A table of gap between filled and empty levels and distance to the site's neighbours for point defects in crystals that contain oxygen

The gap between filled and empty levels and distance to the site's neighbours in this table came from r2SCAN+rVV10 calculations run in the unnamed plane-wave code, one for each of the 13 point defects in crystals that contain oxygen.

```
crystal      crystal structure                      defect  gap between filled and empty levels (eV)  mean distance to neighbours (Å)
Ga4CdO7                   C2/c  Si-doped, cell of 24 atoms                                      0.00                            1.649
Ga3InO6                     Cm                    16.7% Si                                      0.00                            1.656
LiLa2FeO6                  R-3  Ir-doped, cell of 40 atoms                                      0.00                            1.942
CaAl2O4                 P2_1/m  Ti-doped, cell of 56 atoms                                      0.97                            1.993
In4SiGe3O14               R-3m  Sn-doped, cell of 44 atoms                                      1.98                            2.038
SrHfO3                  I4/mcm  Zr-doped, cell of 40 atoms                                      4.63                            2.084
CaTiGeO5                  C2/c  Bi-doped, cell of 32 atoms                                      0.39                            2.089
In2O3                      R3m  Pb-doped, cell of 35 atoms                                      0.00                            2.136
Al4CO4                  Cmc2_1                    3.12% Pb                                      1.06                            2.254
MnAl2O4                 spinel  Pb-doped, cell of 28 atoms                                      0.00                            2.276
FeSbO4                    Cmmm  Cl-doped, cell of 24 atoms                                      0.00                            2.373
Y2O3                     P-3m1  Se-doped, cell of 45 atoms                                      3.97                            2.741
Ba4Zr3O10               I4/mmm  Cs-doped, cell of 34 atoms                                      0.00                            2.976
```

Of all the crystals, Cs-doped Ba4Zr3O10 had the largest distance to the site's neighbours, 2.976 Å, and Si-doped Ga4CdO7 had the smallest distance to the site's neighbours, 1.649 Å. Here gap between filled and empty levels did not follow distance to the site's neighbours in either direction in any clear way.